# Table of change in volume per atom and distance to the site's neighbours for point defects in crystals that contain oxygen

The following table gives change in volume per atom and distance to the site's neighbours for 13 point defects in crystals that contain oxygen. Each value is a calculated one. The method is r2SCAN, and the program is the unnamed code.

<table>
<tr><th>crystal</th><th>crystal structure</th><th>defect</th><th>change in volume (%)</th><th>mean distance to neighbours (Å)</th></tr>
<tr><td>Cu2O</td><td>Pn-3m</td><td>12.5% Ge</td><td>1.273</td><td>2.09</td></tr>
<tr><td>Nb4O5</td><td>P4_2/nmc</td><td>2.5% N</td><td>−0.092</td><td>2.13</td></tr>
<tr><td>AlAgO2</td><td>Pna2_1</td><td>S-doped, cell of 32 atoms</td><td>3.531</td><td>2.25</td></tr>
<tr><td>SiO2</td><td>P3_221</td><td>H-doped, cell of 27 atoms</td><td>5.040</td><td>1.96</td></tr>
<tr><td>Al3InO6</td><td>R3</td><td>Ga-doped, cell of 40 atoms</td><td>0.636</td><td>1.99</td></tr>
<tr><td>SrRu2O6</td><td>P-31m</td><td>Ir-doped, cell of 27 atoms</td><td>1.352</td><td>1.95</td></tr>
<tr><td>TiO2</td><td>Pbcn</td><td>25% Ga</td><td>0.753</td><td>1.98</td></tr>
<tr><td>ZnO</td><td>zinc blende</td><td>12.5% Pb</td><td>8.242</td><td>2.25</td></tr>
<tr><td>BaSrZr2O6</td><td>I-42m</td><td>Nb-doped, cell of 40 atoms</td><td>−0.698</td><td>2.04</td></tr>
<tr><td>WO3</td><td>P6/mmm</td><td>11.1% Pt</td><td>−0.084</td><td>1.92</td></tr>
<tr><td>Sr2RuSnO6</td><td>I4/m</td><td>Ga-doped, cell of 40 atoms</td><td>−2.050</td><td>2.01</td></tr>
<tr><td>MgZn2O3</td><td>I-4m2</td><td>Fe-doped, −2.4% biaxial strain in the (001) plane, cell of 54 atoms</td><td>0.258</td><td>1.98</td></tr>
<tr><td>ScAlGaInO6</td><td>R3</td><td>Pb-doped, cell of 40 atoms</td><td>1.430</td><td>2.32</td></tr>
</table>

There is no clear trend between the change in volume per atom and the distance to the site's neighbours among these crystals.